Calculated density, formation energy and mean nearest-neighbour distance for crystals that contain iron

The values in the following table are the density, formation energy and mean nearest-neighbour distance of 17 crystals that contain iron. I obtained them from MACE-MPA-0 calculations carried out in MACE.

| crystal | density (g/cm³) | formation energy (eV/atom) | mean nearest-neighbour distance (Å) |
|---|---|---|---|
| FeNi2 (cubic Laves) | 8.0 | 0.11 | 2.472 |
| HfFeCu6Sb4 (I4mm) | 8.7 | 0.06 | 2.668 |
| Fe3Ni2Re3 (Amm2) | 13.9 | 0.04 | 2.556 |
| Fe2Mo2N (P4/mmm) | 8.8 | -0.02 | 2.094 |
| Fe4Co3Ni (Im-3m) | 8.2 | -0.03 | 2.475 |
| Fe5Pt2Ru (Cmmm) | 12.0 | -0.04 | 2.625 |
| FeCoSn2 (P2/m) | 8.4 | -0.05 | 2.622 |
| Fe2PdPt (C2/m) | 12.1 | -0.07 | 2.677 |
| Mn3Fe3Ge2 (P-6m2) | 8.4 | -0.09 | 2.503 |
| FeGe (P2_13) | 8.4 | -0.10 | 2.367 |
| AlFe3 (Fm-3m) | 6.7 | -0.20 | 2.502 |
| FeNiB2 (P2_1/m) | 7.2 | -0.29 | 1.953 |
| Fe2MoB4 (Immm) | 7.3 | -0.39 | 1.943 |
| MnFeCoS4 (Imma) | 4.7 | -0.46 | 2.187 |
| FeNiP (P-62m) | 7.4 | -0.48 | 2.230 |
| Li4Fe4As3P (Amm2) | 5.0 | -0.50 | 2.405 |
| La4Mn3FeSi4 (Pmm2) | 5.9 | -0.55 | 2.606 |

I see a general tendency for the density to be higher in crystals whose formation energy is higher. The density of FeNi2 is lower than that of Fe2PdPt (8.0 g/cm³ against 12.1 g/cm³), even though FeNi2 has the higher formation energy (0.11 eV/atom against -0.07 eV/atom). Taking only the 3 crystals that contain manganese, I get a mean density of 6.3 g/cm³. For the rest the mean is 8.7 g/cm³. The density ranges from 4.7 g/cm³ for MnFeCoS4 to 13.9 g/cm³ for Fe3Ni2Re3.